### Tellurium vacancies in crystals that contain tellurium: gap between filled and empty levels and maximum shift of a host atom

The table below lists the calculated gap between filled and empty levels and maximum shift of a host atom of 14 tellurium vacancies in crystals that contain tellurium, obtained with PBEsol in VASP 6.6.1.

| crystal | crystal structure | defect | gap between filled and empty levels (eV) | max. shift of a host atom (Å) |
|---|---|---|---|---|
| Mg3ZnTe2S2 | Cmm2 | Te vacancy, cell of 31 atoms | 1.494 | 0.785 |
| ZnTe | I-4m2 | Te vacancy, +1.5% biaxial strain in the (001) plane, cell of 31 atoms | 1.468 | 0.923 |
| Mg2CdHgTe4 | Cm | Te vacancy (next to 2 Cd and 2 Mg), cell of 31 atoms | 1.234 | 0.900 |
| MoTeSe | – | Te vacancy, sheet, cell of 35 atoms | 0.975 | 0.157 |
| GaInTeSe | – | Te vacancy, sheet, cell of 35 atoms | 0.919 | 0.468 |
| LiSbTe2 | P-3m1 | Te vacancy, cell of 35 atoms | 0.540 | 0.255 |
| Zn2Hg2Te3S | Pm | Te vacancy (site 2 of 3), cell of 31 atoms | 0.436 | 0.887 |
| Sb2Te2Se | – | Te vacancy, sheet, cell of 34 atoms | 0.386 | 0.165 |
| Cd5Te4S | R3m | Te vacancy (site 4 of 4), cell of 29 atoms | 0.382 | 0.948 |
| BaTe2 | I4/mcm | Te vacancy, cell of 23 atoms | 0.332 | 1.343 |
| GeSb2Te4 | – | Te vacancy (next to 3 Ge and 3 Sb), sheet, cell of 27 atoms | 0.273 | 0.289 |
| Pb2TeS | R-3m | Te vacancy, cell of 27 atoms | 0.168 | 0.142 |
| CdHg3Te4 | R3m | Te vacancy (site 3 of 4), cell of 31 atoms | 0.155 | 1.211 |
| CdHgTeS | P3m1 | Te vacancy, cell of 35 atoms | 0.017 | 2.855 |

For this set, knowing gap between filled and empty levels tells us little about maximum shift of a host atom. Splitting the table helps. For the 4 crystals that contain cadmium, the mean maximum shift of a host atom is 1.478 Å, and for the remaining ones it is 0.541 Å. At the top of the range stands the Te vacancy in CdHgTeS, with a maximum shift of a host atom of 2.855 Å. At the bottom stands the Te vacancy in Pb2TeS, with 0.142 Å.